**Crystals that contain tin compared by minimum direct gaps**

This table brings together 13 crystals that contain tin and their minimum direct gaps. The numbers come from LAK calculations run in VASP 6.6.1. The atomic positions and cell shapes were relaxed in advance, using PBE. The mean atomic mass is not a result of the calculations. It follows directly from the formula.

\begin{tabular}{lrrr}
\hline
crystal & structure & mean atomic mass (u) & minimum direct gap (eV) \\
\hline
SnPbTeSe & R3m & 133.12 & 0.652 \\
Sn2Pb2Te2SeS & Pm & 127.26 & 0.641 \\
SnPb6S7 & R-3m & 113.31 & 0.898 \\
SnS & Pnma & 75.38 & 1.629 \\
SnPbO3 & cubic perovskite & 74.78 & 3.261 \\
SrSn2PbO6 & Amm2 & 62.82 & 3.060 \\
SnO2 & C2 & 50.24 & 2.833 \\
SnPS3 & P2\_1/c & 49.17 & 2.400 \\
SnSiO4 & Pmma & 35.13 & 2.882 \\
SnSiO4 & C2 & 35.13 & 3.065 \\
SiGeSnO6 & P2 & 35.05 & 3.354 \\
Mg2GeSnO6 & R3 & 33.59 & 4.039 \\
Mg2SiSnN4 & Pc & 31.43 & 2.994 \\
\hline
\end{tabular}

A higher mean atomic mass mostly goes with a smaller minimum direct gap in this table, although the trend is not strict. Not all crystals follow this pattern. The mean atomic mass is higher for SnPbO3 (74.78 u) than for SnSiO4 (Pmma) (35.13 u), whereas the minimum direct gap of SnPbO3 (3.261 eV) is larger than that of SnSiO4 (Pmma) (2.882 eV). SrSn2PbO6 is a further exception. Its mean atomic mass is higher than that of SnPS3 (62.82 u against 49.17 u), yet its minimum direct gap is larger than that of SnPS3 (3.060 eV against 2.400 eV).